Band gap, mean nearest-neighbour distance and formation energy for a set of crystals that contain lithium

The table below lists the calculated band gap, mean nearest-neighbour distance and formation energy of 19 crystals that contain lithium. All values were obtained with PBEsol in CP2K.

\begin{tabular}{lrrr}
\hline
crystal & band gap (eV) & mean nearest-neighbour distance (Å) & formation energy (eV/atom) \\
\hline
LiCrRu2 (Heusler) & 0.000 & 2.50 & 0.142 \\
LiZnSn2 (P-3m1) & 0.000 & 2.76 & -0.110 \\
LiSb2 (Cmcm) & 0.000 & 3.01 & -0.184 \\
LiPb (CsCl type) & 0.000 & 3.09 & -0.281 \\
Li2AgSn (F-43m) & 0.000 & 2.84 & -0.372 \\
LiSbTe2 (Fd-3m) & 0.688 & 3.02 & -0.462 \\
Li3Bi (Fm-3m) & 0.242 & 2.91 & -0.543 \\
LiPd2Sn (Heusler) & 0.000 & 2.74 & -0.567 \\
LiGa2Pt (Heusler) & 0.000 & 2.64 & -0.624 \\
KLiSe (P4/nmm) & 2.496 & 2.86 & -1.208 \\
LiAlBr4 (Cmmm) & 2.137 & 2.52 & -1.350 \\
CsLiI2 (P-3m1) & 3.216 & 3.27 & -1.480 \\
LiInO2 (P4\_12\_12) & 1.657 & 1.98 & -1.670 \\
LiMoO2 (R-3m) & 0.000 & 2.07 & -1.957 \\
LiGaO2 (Pna2\_1) & 3.076 & 1.89 & -2.057 \\
LiHF2 (R-3m) & 8.037 & 1.36 & -2.363 \\
Li2SiO3 (Cmc2\_1) & 5.110 & 1.73 & -2.566 \\
Li2TaNbO6 (C2) & 3.783 & 1.98 & -2.680 \\
LiAlO2 (R-3m) & 6.159 & 1.97 & -2.796 \\
\hline
\end{tabular}

There is a general tendency for the band gap to be smaller in crystals whose formation energy is higher. Against this trend, LiSbTe2 has a higher formation energy than LiMoO2 (-0.462 eV/atom versus -1.957 eV/atom), and still the band gap of LiSbTe2 is larger: 0.688 eV against 0.000 eV. Crystals that contain tin, of which there are 3, show a mean band gap of 0.000 eV, while the other crystals average 2.288 eV.